# Crystals that contain tantalum: mean nearest-neighbour distance and density

For 9 crystals that contain tantalum, the mean nearest-neighbour distance and density were calculated in SIESTA 5.4.2 at the vdW-DF level and are listed in the table. The column for mean atomic mass is taken from the formula of each crystal rather than calculated.

| crystal | structure | mean nearest-neighbour distance (Å) | mean atomic mass (u) | density (g/cm³) |
|---|---|---|---|---|
| LiTaO3 | R3c | 1.960 | 47.18 | 7.04 |
| TaGe | zinc blende | 2.561 | 126.79 | 8.14 |
| HfTaC2 | P2/m | 2.282 | 95.87 | 13.11 |
| TiTa2CN2 | Cm | 2.106 | 74.97 | 10.56 |
| TaNbW2 | F-43m | 2.827 | 160.38 | 15.31 |
| TaCo3 | Cu3Au type | 2.600 | 89.44 | 11.94 |
| TaN | WC type | 2.256 | 97.48 | 14.45 |
| TaCo | CsCl type | 2.692 | 119.94 | 13.25 |
| Ta2Nb4C3N3 | P3m1 | 2.228 | 67.63 | 9.90 |

The mean nearest-neighbour distance mostly follows the density. A crystal whose density is higher usually also has a larger mean nearest-neighbour distance. An exception appears with TaN, whose density of 14.45 g/cm³ exceeds that of TaCo3 (11.94 g/cm³). Its mean nearest-neighbour distance, 2.256 Å, is nevertheless smaller than that of TaCo3, 2.600 Å. At the two ends of the density range are TaNbW2, with 15.31 g/cm³, and LiTaO3, with 7.04 g/cm³.